Results for crystals with the Heusler structure: formation energy and volume per atom

Listed in the table are the formation energy and volume per atom of 14 crystals with the Heusler structure, computed with PET-OMAD-S using the UPET 0.3.1 code. The mean atomic mass, by contrast, is not a result of the calculations. It can be found from the formula.

| crystal | formation energy (eV/atom) | volume per atom (Å³) | mean atomic mass (u) |
|---|---|---|---|
| HfAlAu2 | -0.54 | 17.459 | 149.9 |
| HfInRh2 | -0.76 | 16.388 | 124.8 |
| TiZnIr2 | -0.69 | 13.850 | 124.4 |
| Cs2BrCl | -1.93 | 35.923 | 95.3 |
| ScInAg2 | -0.36 | 18.596 | 93.9 |
| Mg2AgAu | -0.44 | 17.364 | 88.4 |
| AlCu2Pt | -0.37 | 12.934 | 87.3 |
| LiGa2Pt | -0.63 | 14.081 | 85.4 |
| Li2TlSb | -0.43 | 20.950 | 85.0 |
| YCu2Sn | -0.41 | 17.470 | 83.7 |
| LiLuCu2 | -0.03 | 16.316 | 77.3 |
| Sc2ZnCd | -0.34 | 19.669 | 66.9 |
| MgAlAg2 | -0.20 | 16.650 | 66.8 |
| LiZn2Ru | -0.09 | 13.000 | 59.7 |

The volume per atom is largest for Cs2BrCl (35.923 Å³) and smallest for AlCu2Pt (12.934 Å³). The volume per atom and the formation energy seem to vary independently in this set of crystals, with no clear pattern linking them.